Here are 18 crystals of two elements. The columns show mean nearest-neighbour distance and minimum direct gap. These are calculated values. The method is PBE+D3(BJ), and the program is GPAW.

| crystal | mean nearest-neighbour distance (Å) | minimum direct gap (eV) |
|---|---|---|
| CdBr2 (R-3m) | 2.79 | 2.940 |
| Na2S (antifluorite) | 2.79 | 2.667 |
| ZnS (zinc blende) | 2.33 | 2.180 |
| MgBr2 (CdI2 type) | 2.67 | 4.384 |
| ZrS2 (I4_1/amd) | 2.53 | 0.519 |
| CrS3 (Ama2) | 2.04 | 0.233 |
| CuCl (wurtzite) | 2.30 | 0.640 |
| Li2O (Pn-3m) | 1.80 | 3.213 |
| NiO2 (P-3m1) | 1.88 | 1.059 |
| BrF3 (Cmc2_1) | 1.89 | 2.241 |
| LiI (rock salt) | 2.93 | 4.596 |
| Al2Se3 (P-3m1) | 2.51 | 1.132 |
| SeS (P2) | 2.20 | 0.983 |
| CuI (zinc blende) | 2.60 | 1.220 |
| Mg2C (antifluorite) | 2.33 | 1.641 |
| HgI2 (P4_2/nmc) | 2.84 | 1.125 |
| SnH4 (Pban) | 1.72 | 4.932 |
| PdBr2 (C2/c) | 2.46 | 0.947 |

Among these crystals, SnH4 has the largest minimum direct gap. CrS3 has the smallest one. There is no clear trend between the minimum direct gap and the mean nearest-neighbour distance. High and low values are mixed.